We calculated phonon-limited resistivity at 300 K, Fermi velocity and minimum optical phonon frequency for 16 crystals that contain scandium with PBEsol. The unnamed code was used for all runs. The results are listed below.

```
crystal   structure  resistivity from phonons at 300 K (μΩ cm)  mean Fermi velocity (×10⁵ m/s)  min. optical phonon at Γ (cm⁻¹)
Sc2TeSe        R-3m                                         55                            3.37                              123
Sc2ZnGa      P4/mmm                                         22                            3.42                               59
ScPt3    Cu3Au type                                         15                            3.92                              126
Sc2SeS         R-3m                                         36                            4.24                              171
Sc2GeS         R-3m                                         34                            4.26                              190
Sc2AsO         R-3m                                         66                            4.29                              178
MgScCu2     Heusler                                         14                            5.04                               99
Sc2PSe         R-3m                                         16                            5.75                              177
Sc2AsSe        R-3m                                         18                            5.83                              162
Sc2GeTe        R-3m                                         20                            5.87                              127
ScTiN2         R-3m                                         13                            5.97                              229
ScB2         P6/mmm                                          8                            6.08                              428
Sc2AsS         R-3m                                         18                            6.23                              191
ScGa3    Cu3Au type                                         12                            6.87                              133
ScZrN2         R-3m                                         11                            8.14                              205
ScHfN2         R-3m                                         10                            8.71                              187
```

The highest Fermi velocity is found for ScHfN2, with 8.71 ×10⁵ m/s. The lowest is found for Sc2TeSe, with 3.37 ×10⁵ m/s. In most cases, the crystal with the higher phonon-limited resistivity at 300 K has the lower Fermi velocity.

Compare Sc2AsO with Sc2ZnGa. The phonon-limited resistivity at 300 K is 66 μΩ cm for Sc2AsO and 22 μΩ cm for Sc2ZnGa. The Fermi velocity is 4.29 ×10⁵ m/s for Sc2AsO and 3.42 ×10⁵ m/s for Sc2ZnGa, so Sc2AsO has the higher Fermi velocity despite its higher phonon-limited resistivity at 300 K. Down the group, with only one element changed, the Fermi velocity changes direction along the way: Sc2AsO 4.29 ×10⁵ m/s, Sc2AsS 6.23 ×10⁵ m/s, Sc2AsSe 5.83 ×10⁵ m/s.